## Crystals of space group R-3m: effective electron masses

For 12 crystals of space group R-3m, the effective electron masses were calculated with PBE, using Quantum ESPRESSO, and the results are collected in the following table. The crystal structures had been relaxed beforehand with PBEsol. Unlike the other quantities, the mean atomic mass is not calculated but derived from the chemical formula.

```
crystal  mean atomic mass (u)  electron mass (mₑ)
NaYF4                    31.3                 0.6
Mg6AsP3                  31.4                 0.3
RbYF4                    41.7                 0.5
ScInN2                   46.9                 0.7
CuRhO2                   49.6                 0.5
CsYF4                    49.6                 0.5
CaPbF4                   53.9                 0.6
KInS2                    54.5                 0.2
RhAgO2                   60.7                 0.4
RbIF2                    62.6                 1.4
CsIF2                    74.5                 1.0
CaPbTe2                 125.6                 0.2
```

Of the crystals in the table, 6 contain fluorine. Their mean effective electron mass is 0.8 mₑ, while that of the remaining crystals is 0.4 mₑ. No clear relation between the mean atomic mass and the effective electron mass is evident in this table.